I computed the substitution energy, change in volume per atom and distance to the site's neighbours of 14 point defects in crystals that contain sulfur at the PBE+D3(BJ) level with the unnamed code, and the table below summarizes the values.

| crystal | crystal structure | defect | substitution energy (eV) | change in volume (%) | mean distance to neighbours (Å) |
|---|---|---|---|---|---|
| NbSbS4 | P-6m2 | P-doped, cell of 24 atoms | 0.976 | 1.97 | 2.632 |
| NbWSe2S2 | P-6m2 | I-doped, cell of 24 atoms | 1.460 | 1.78 | 2.765 |
| PtSeS | C2/m | Br-doped, cell of 36 atoms | 0.776 | 1.31 | 2.629 |
| TaMoS4 | P-6m2 | I-doped, cell of 54 atoms | 0.853 | 1.26 | 2.726 |
| Pt2Se3S | P3m1 | Sb-doped, cell of 24 atoms | 0.268 | 0.97 | 2.640 |
| SiS2 | Ibam | In-doped, cell of 48 atoms | 2.166 | 0.91 | 2.462 |
| W2SeS3 | P-3m1 | Sb-doped, cell of 36 atoms | 2.196 | 0.56 | 2.789 |
| MoSeS | P-6m2 | Nb-doped, cell of 24 atoms | -0.795 | 0.44 | 2.447 |
| TaWSe3S | P3m1 | Nb-doped, cell of 24 atoms | -0.070 | -0.09 | 2.525 |
| W4SeS7 | P3m1 | As-doped, cell of 48 atoms | 1.573 | -0.30 | 2.554 |
| TaMoSe2S2 | P-6m2 | P-doped, cell of 24 atoms | 2.129 | -0.46 | 2.462 |
| Hf2SeS3 | P3m1 | In-doped, cell of 24 atoms | 4.377 | -0.46 | 2.621 |
| HfNbS4 | P-3m1 | V-doped, cell of 24 atoms | 0.680 | -0.47 | 2.438 |
| Mo4Se3S5 | P3m1 | P-doped, cell of 36 atoms | 1.544 | -0.77 | 2.416 |

There is a general tendency for the change in volume per atom to be larger when the distance to the site's neighbours is larger. The tendency does not hold for Sb-doped W2SeS3 and P-doped NbSbS4. The distance to the site's neighbours of Sb-doped W2SeS3 is larger (2.789 Å, against 2.632 Å for P-doped NbSbS4). Its change in volume per atom is smaller (0.56 %, against 1.97 %).

Averaged over the 4 crystals that contain tungsten, the distance to the site's neighbours is 2.658 Å. For the remaining crystals, the mean is 2.547 Å. P-doped NbSbS4 and In-doped Hf2SeS3 have nearly the same distance to the site's neighbours (2.632 Å and 2.621 Å), but clearly different changes in volume per atom (1.97 % and -0.46 %). The distance to the site's neighbours ranges from 2.416 Å for P-doped Mo4Se3S5 to 2.789 Å for Sb-doped W2SeS3.

Each defect is neutral. Atoms added or removed are exchanged with the pure elements, and the energies are given on that basis.